The table holds formation energy, minimum direct gap and density for 11 crystals that contain oxygen. The values come from r2SCAN calculations run in the unnamed code.

```
crystal            formation energy (eV/atom)  minimum direct gap (eV)  density (g/cm³)
Sr3SiO (Pnma)                         -1.4905                      0.6             3.97
Ca4Bi2O (I4/mmm)                      -1.7320                      1.5             5.33
NbGaPb2O6 (Amm2)                      -2.0562                      2.6             8.68
LuSiO (R-3m)                          -2.3352                      1.3             7.48
HfTiPb2O6 (Pmm2)                      -2.6448                      2.7             9.00
Ba2TiPbO6 (P4mm)                      -2.6568                      2.0             7.20
HfSi2SnO8 (I-4m2)                     -2.8780                      3.7             6.23
ThGeO4 (I4_1/a)                       -3.0174                      4.9             7.99
Sc2TaVO8 (I-4)                        -3.2705                      2.9             5.82
Zr2HfSiO8 (Pm)                        -3.3765                      3.4             6.22
BaSrZr2O6 (Imm2)                      -3.5852                      4.1             5.80
```

The tendency is clear but not strict: a higher formation energy usually means a smaller minimum direct gap. Compare HfSi2SnO8 with Sc2TaVO8: formation energy -2.8780 eV/atom against -3.2705 eV/atom, minimum direct gap 3.7 eV against 2.9 eV. The formation energy of HfSi2SnO8 is higher, yet its minimum direct gap is larger. Formation energy ranges from -3.5852 eV/atom for BaSrZr2O6 to -1.4905 eV/atom for Sr3SiO.